For 10 point defects in crystals that contain sulfur, the distance to the site's neighbours, maximum gap near the Fermi level and change in volume per atom were calculated with LDA using SIESTA and are given below.

```
crystal,crystal structure,defect,mean distance to neighbours (Å),max. gap near the Fermi level (eV),change in volume (%)
CdZnS2,P3m1,25% I,2.881,0.9,15.2
TiSn3S8,R-3m,"Br-doped, cell of 24 atoms",2.829,0.3,1.7
CdHgS2,Cm,8.33% Cl,2.742,0.2,2.3
In2S3,R-3c,12.5% Cd,2.646,0.5,-0.1
CdS,zinc blende,"Se-doped, cell of 32 atoms",2.584,1.1,0.8
W4Se5S3,Pm,12.5% Ta,2.487,0.5,0.4
W2SeS3,P3m1,12.5% Ta,2.475,0.4,0.3
WS2,P6_3/mmc,"V-doped, +2.4% biaxial strain in the (0001) plane, cell of 24 atoms",2.364,0.2,-1.1
ZnS,P6_3mc,25% P,2.336,1.3,0.2
Zn3TeSeS,P3m1,"P-doped, cell of 24 atoms",2.264,0.8,-1.4
```

With 15.2 %, the change in volume per atom of CdZnS2 with 25% I is the largest in the table. That of P-doped Zn3TeSeS, -1.4 %, is the smallest. As a rule, crystals whose distance to the site's neighbours is larger also have a larger change in volume per atom. One departure is seen for In2S3 with 12.5% Cd, whose distance to the site's neighbours of 2.646 Å is larger than the 2.487 Å of W4Se5S3 with 12.5% Ta, while its change in volume per atom of -0.1 % is smaller than the 0.4 % of W4Se5S3 with 12.5% Ta. The 3 crystals that contain cadmium have a mean change in volume per atom of 6.1 %, against 0.0 % for the remaining ones.